For this table we took 8 crystals of space group P6/mmm and ran PBE calculations in SIESTA 5.4.2 to get their net spin moments per atom. The mean atomic mass was simply worked out from each formula and was not part of the calculated results.

| crystal | net moment per atom (μB) | mean atomic mass (u) |
|---|---|---|
| FeGe | 0.7 | 64.24 |
| LaCo5 | 1.2 | 72.26 |
| LaNi5 | 0.2 | 72.06 |
| HfMn6Ge2Sn4 | 1.0 | 86.79 |
| TiGa2 | 0.1 | 62.44 |
| LaFe3Sn2 | 1.1 | 90.64 |
| ScMn6Ge2Sn4 | 0.9 | 76.51 |
| YMn6Sn6 | 1.0 | 86.98 |

Of all the crystals, LaCo5 had the largest net spin moment per atom, 1.2 μB, and TiGa2 had the smallest net spin moment per atom, 0.1 μB. We saw mean atomic mass follow net spin moment per atom in the main, so that a larger net spin moment per atom usually went with a higher mean atomic mass.

One exception was LaCo5 against YMn6Sn6. LaCo5 had the larger net spin moment per atom (1.2 μB against 1.0 μB), yet its mean atomic mass was lower, 72.26 u against 86.98 u. We grouped together the 4 crystals that contain tin. Their net spin moment per atom averaged 1.0 μB, while the other crystals averaged 0.5 μB.